For a first look at crystals that contain oxygen, the table shows the formation energy, mean nearest-neighbour distance and elastic constant C44 of 11 of them, as calculated with SevenNet-l3i5 in SevenNet 0.13.0. Unlike the other columns, the mean atomic mass is not calculated from the crystal structure but from the formula alone.

```
crystal               formation energy (eV/atom)  mean nearest-neighbour distance (Å)  mean atomic mass (u)  C44 (GPa)
La2HfPbO6 (R-3)                          −2.9439                               2.2018                 75.95         38
ZnHgO2 (P3m1)                            −0.7436                               2.0633                 74.49         17
ZnSn3O4 (Pm-3m)                          −0.8335                               2.4774                 60.69         19
Na2SnPbO4 (P-6m2)                        −1.3341                               2.1928                 54.49         32
ZnCd2CuO4 (P3m1)                         −0.9051                               2.0484                 52.22         14
Na2TaSbO6 (R-3)                          −2.1186                               2.0724                 44.47         60
Sr3LiNbO6 (R-3c)                         −2.7235                               2.1808                 41.70         41
ScZn4InO7 (P6_3/mmc)                     −1.8272                               2.0100                 41.02         42
CaTeO4 (I4_1/a)                          −1.7299                               1.9590                 38.61         11
LiCu3O2 (R-3m)                           −0.7534                               1.8524                 38.26          7
Zn3Al2O6 (R3m)                           −2.0856                               1.9466                 31.46         49
```

The highest elastic constant C44 belongs to Na2TaSbO6 (60 GPa), and the lowest to LiCu3O2 (7 GPa). Crystals with a higher formation energy mostly have a lower elastic constant C44. ZnSn3O4 and CaTeO4 go against this. With −0.8335 eV/atom, ZnSn3O4 has the higher formation energy (for CaTeO4 it is −1.7299 eV/atom), but the elastic constant C44 of ZnSn3O4, 19 GPa, is higher than that of CaTeO4, 11 GPa. Keep in mind that calculations like these don't tell us whether all of these crystals can actually be made. Some of them exist only on paper.